**Calculated formation energy, bulk modulus and Debye temperature of crystals that contain oxygen**

We calculated the formation energy, bulk modulus and Debye temperature of 13 crystals that contain oxygen with vdW-DF-C09, using SIESTA. The results are collected in the table.

```
crystal           structure  formation energy (eV/atom)  bulk modulus (GPa)  elastic Debye temperature (K)
TaPb2BiO6              Pmna                      −1.857               122.1                            288
ZnO                wurtzite                      −1.651               155.4                            320
BaPbO3     cubic perovskite                      −2.005               106.7                            378
TaCuO3                 R-3c                      −2.234               235.6                            428
WO3                    Cmcm                      −2.317               178.6                            436
PbTiO3     cubic perovskite                      −2.603               194.2                            513
Zn3CuO4               Pm-3m                      −1.490               201.8                            519
WO3                  P4/nmm                      −2.315               189.5                            524
IrO2                   Pa-3                      −1.101               332.6                            533
WO3                  P6/mmm                      −2.286               184.5                            569
WO3               ReO3 type                      −2.296               248.4                            596
RuO2                   Pa-3                      −1.392               317.9                            716
TiO2                   Pa-3                      −3.298               268.9                            767
```

The highest Debye temperature in the table belongs to TiO2, at 767 K. The lowest belongs to TaPb2BiO6, at 288 K. On the whole, a higher bulk modulus goes together with a higher Debye temperature in this table. The tendency does not hold for TaCuO3 and WO3 (P6/mmm). With 235.6 GPa against 184.5 GPa, TaCuO3 has the higher bulk modulus, but with 428 K against 569 K, its Debye temperature is lower. The 3 crystals that contain lead have a mean Debye temperature of 393 K. For the others, the mean is 541 K.